## Results for crystals that contain molybdenum: mean nearest-neighbour distance and formation energy

Below are the mean nearest-neighbour distance and formation energy for 14 crystals that contain molybdenum. I obtained every value from r2SCAN calculations run in the unnamed plane-wave code.

```
crystal             mean nearest-neighbour distance (Å)  formation energy (eV/atom)
Ta5CoMo4 (P4/mmm)                                  2.75                       -0.15
W3Mo (R-3m)                                        2.74                        0.00
TiMo3 (P4/mmm)                                     2.72                       -0.11
TaPtMo2 (P4_2/mmc)                                 2.58                       -0.22
VMoSi4 (Cmmm)                                      2.56                       -0.42
Al3Mo5 (I4/mcm)                                    2.56                       -0.16
Al3Mo4 (P6/mmm)                                    2.55                       -0.16
Al6CuRuMo (I4mm)                                   2.52                       -0.06
AlMo4SiN2 (P-6m2)                                  2.30                       -0.20
Hf3W3Mo2N8 (Pm)                                    2.19                       -0.93
K2RuMoO6 (P4/mmm)                                  2.08                       -1.83
W2MoO9 (P-3m1)                                     1.90                       -2.16
MoSnO5 (Pmc2_1)                                    1.83                       -1.71
HfMoO5 (Pmc2_1)                                    1.83                       -2.56
```

W3Mo comes out with the highest formation energy in the table, 0.00 eV/atom, while the lowest formation energy, -2.56 eV/atom, belongs to HfMoO5. Broadly, a crystal with a larger mean nearest-neighbour distance also has a higher formation energy in these results. The trend fails for TaPtMo2 and Al6CuRuMo. TaPtMo2 leads in mean nearest-neighbour distance, 2.58 Å to 2.52 Å, and yet its formation energy of -0.22 eV/atom is lower than the -0.06 eV/atom of Al6CuRuMo. Averaged over the 4 crystals that contain oxygen, the formation energy is -2.06 eV/atom. For the rest it is -0.24 eV/atom.